Results for sheets that contain arsenic: band gap and layer spacing

Using the unnamed code with r2SCAN+D3(BJ), I obtained the band gap and layer spacing of 7 sheets that contain arsenic, listed in the table below.

```
crystal         form  band gap (eV)  layer spacing (Å)
Sn2AsPCl2   2 layers          0.695               6.54
Ga2AsI      2 layers          0.000               7.59
As2Se3      3 layers          1.756               5.02
Ge3As2P     2 layers          1.234               6.79
As2Te2S     3 layers          0.911               9.70
AsSe2       2 layers          1.652               5.14
Hg3AsSe3SI  3 layers          0.973               5.03
```

Looking at the layer spacings and band gaps together, a larger layer spacing is mostly accompanied by a smaller band gap. The tendency does not hold for Ge3As2P and Sn2AsPCl2. The layer spacing of Ge3As2P is larger (6.79 Å, against 6.54 Å for Sn2AsPCl2). Its band gap is larger (1.234 eV, against 0.695 eV). Although their layer spacings are almost equal, at 5.02 Å for As2Se3 and 5.03 Å for Hg3AsSe3SI, the band gap differs clearly: 1.756 eV against 0.973 eV. Separating the 3 crystals that contain selenium from the rest gives mean band gaps of 1.460 eV and 0.710 eV, respectively.